### Computed density, band gap, lattice parameter a and net spin moment per atom for crystals with the cubic perovskite structure

Calculations with r2SCAN in the unnamed code have now been completed for 7 crystals with the cubic perovskite structure, and the table presents the resulting density, band gap, lattice parameter a and net spin moment per atom.

```
crystal  density (g/cm³)  band gap (eV)  a (Å)  net moment per atom (μB)
VAlO3               4.50            0.0  3.594                       0.4
SrCrO3              5.62            0.0  3.812                       0.0
SrVO3               5.47            0.0  3.841                       0.2
CaRuO3              5.33            0.0  3.891                       0.4
BaMnO3              6.66            0.0  3.913                       0.6
RuBiO3              9.63            0.0  3.952                       0.2
PaBaO3              7.64            0.2  4.490                       0.2
```

On the whole, lattice parameter a and density move in the same direction across the table, although individual crystals depart from this. One departure from the trend concerns CaRuO3 and SrCrO3. With a lattice parameter a of 3.891 Å, CaRuO3 lies above SrCrO3 at 3.812 Å, but its density, 5.33 g/cm³, is lower than that of SrCrO3, 5.62 g/cm³.